# Surface energy and mean nearest-neighbour distance of films with (111) faces

So what's in the table: 8 films with (111) faces, with surface energy and mean nearest-neighbour distance for each, worked out using PET-MAD-S 1.6+D3(BJ) in UPET.

```json
[
  {"crystal": "Mg2Ge(111)", "crystal structure": "antifluorite", "film": "7.4 Å", "surface energy (J/m²)": 0.9, "mean nearest-neighbour distance (Å)": 2.7090},
  {"crystal": "Ag2O(111)", "crystal structure": "Pn-3m", "film": "5.4 Å", "surface energy (J/m²)": 0.8, "mean nearest-neighbour distance (Å)": 2.0611},
  {"crystal": "Li2S(111)", "crystal structure": "antifluorite", "film": "13.1 Å", "surface energy (J/m²)": 0.6, "mean nearest-neighbour distance (Å)": 2.4225},
  {"crystal": "SrF2(111)", "crystal structure": "fluorite", "film": "16.6 Å", "surface energy (J/m²)": 0.6, "mean nearest-neighbour distance (Å)": 2.4872},
  {"crystal": "Li2Te(111)", "crystal structure": "antifluorite", "film": "7.4 Å", "surface energy (J/m²)": 0.4, "mean nearest-neighbour distance (Å)": 2.7385},
  {"crystal": "CaCl2(111)", "crystal structure": "fluorite", "film": "7.6 Å", "surface energy (J/m²)": 0.3, "mean nearest-neighbour distance (Å)": 2.8883},
  {"crystal": "Cs2SnBr6(111)", "crystal structure": "Fm-3m", "film": "12.5 Å", "surface energy (J/m²)": 0.2, "mean nearest-neighbour distance (Å)": 2.8753},
  {"crystal": "Cs2SnI6(111)", "crystal structure": "Fm-3m", "film": "6.7 Å", "surface energy (J/m²)": 0.1, "mean nearest-neighbour distance (Å)": 3.1134}
]
```

Of all the crystals listed, Cs2SnI6(111) comes out with the largest mean nearest-neighbour distance, 3.1134 Å, while Ag2O(111) has the smallest, 2.0611 Å. Crystals with a higher surface energy mostly have a smaller mean nearest-neighbour distance. One exception is Mg2Ge(111) against Li2S(111): Mg2Ge(111) has the higher surface energy (0.9 J/m² versus 0.6 J/m²), but its mean nearest-neighbour distance is larger, 2.7090 Å versus 2.4225 Å.